## The mean nearest-neighbour distance, elastic constant C12 and shear modulus of crystals of four elements

What follows is a table of 15 crystals of four elements. The mean nearest-neighbour distance, elastic constant C12 and shear modulus given for each were calculated in VASP with PBEsol. A word of caution is in order: the calculations do not establish that each of these crystals can be made, and some of them exist only on paper.

| crystal | structure | mean nearest-neighbour distance (Å) | C12 (GPa) | shear modulus (GPa) |
|---|---|---|---|---|
| KLi2AsO4 | I-42m | 1.92 | 48.5 | 32.54 |
| Mg6WTeO12 | R-3 | 1.95 | 92.0 | 68.43 |
| AlGa2InO6 | P-3m1 | 1.96 | 188.4 | 76.40 |
| ScAl2InN4 | P-42m | 1.97 | 140.6 | 69.06 |
| NbVBC | P3m1 | 1.97 | 200.0 | 158.58 |
| ScGa2InN4 | P-42m | 2.01 | 135.7 | 63.10 |
| AlGaIn2O4 | P-3m1 | 2.04 | 90.2 | 84.82 |
| Be2GeSnP4 | I-4 | 2.22 | 56.1 | 57.19 |
| Sc2CuAgS4 | I-42m | 2.35 | 77.2 | 9.82 |
| Ga4B2Sb3As3 | P3m1 | 2.38 | 50.7 | 32.25 |
| Ga2CdSiAs4 | I-42m | 2.42 | 49.5 | 37.65 |
| SrLi4Se2I2 | P4/mmm | 2.68 | 20.0 | 10.72 |
| CaMg2BiP | P3m1 | 2.75 | 34.8 | 30.27 |
| MgAgPdSn | F-43m | 2.83 | 97.0 | 26.44 |
| HgGeTeS | P4/mmm | 2.83 | 71.7 | 26.97 |

Of all the crystals in the table, NbVBC has the highest shear modulus, 158.58 GPa, and Sc2CuAgS4 the lowest, 9.82 GPa. As a broad tendency, the crystals with the higher shear modulus are those with the smaller mean nearest-neighbour distance, but the tendency admits exceptions. Compare AlGaIn2O4 with KLi2AsO4. The shear modulus is 84.82 GPa for AlGaIn2O4 and 32.54 GPa for KLi2AsO4, so that of AlGaIn2O4 is higher. Even so, the mean nearest-neighbour distance of AlGaIn2O4, 2.04 Å, is larger than that of KLi2AsO4, 1.92 Å. For KLi2AsO4 the shear modulus is 32.54 GPa, for Ga4B2Sb3As3 it is 32.25 GPa, hardly different. The mean nearest-neighbour distance of the two, 1.92 Å and 2.38 Å, differs clearly.